## Computed values for crystals of space group Fm-3m: formation energy and lattice parameter a

Using VASP with optB88-vdW, the formation energy and lattice parameter a were calculated for 10 crystals of space group Fm-3m, and the results are gathered in the table. The mean atomic mass is included for reference. It follows from the formula and is not an outcome of the calculations.

```json
[
  {"crystal": "CaMg3", "mean atomic mass (u)": 28.25, "formation energy (eV/atom)": -0.074, "a (Å)": 7.430},
  {"crystal": "SrMg3", "mean atomic mass (u)": 40.13, "formation energy (eV/atom)": -0.045, "a (Å)": 7.654},
  {"crystal": "YMg3", "mean atomic mass (u)": 40.46, "formation energy (eV/atom)": -0.088, "a (Å)": 7.276},
  {"crystal": "LaMg3", "mean atomic mass (u)": 52.96, "formation energy (eV/atom)": -0.130, "a (Å)": 7.471},
  {"crystal": "Ba2YSbO6", "mean atomic mass (u)": 58.13, "formation energy (eV/atom)": -3.023, "a (Å)": 8.468},
  {"crystal": "Ba2LaSbO6", "mean atomic mass (u)": 63.13, "formation energy (eV/atom)": -2.927, "a (Å)": 8.698},
  {"crystal": "Y6Al2C", "mean atomic mass (u)": 66.60, "formation energy (eV/atom)": -0.398, "a (Å)": 9.656},
  {"crystal": "Ba2LuSbO6", "mean atomic mass (u)": 66.74, "formation energy (eV/atom)": -3.012, "a (Å)": 8.409},
  {"crystal": "Y6Al2N", "mean atomic mass (u)": 66.82, "formation energy (eV/atom)": -0.654, "a (Å)": 9.561},
  {"crystal": "Y6Al2O", "mean atomic mass (u)": 67.04, "formation energy (eV/atom)": -0.913, "a (Å)": 9.529}
]
```

At one end of the range sits SrMg3, with a formation energy of -0.045 eV/atom. At the other end is Ba2YSbO6, with -3.023 eV/atom. Broadly, crystals with a higher formation energy tend to have a lower mean atomic mass.

Y6Al2N does not fit this tendency: its formation energy is higher than that of Ba2YSbO6 (-0.654 eV/atom against -3.023 eV/atom), yet its mean atomic mass is higher (66.82 u against 58.13 u). The 3 crystals that contain antimony have a mean formation energy of -2.987 eV/atom, compared with -0.329 eV/atom for the rest. As with any such study, the calculations do not show which of these crystals can be made, and some of them have only ever existed on paper.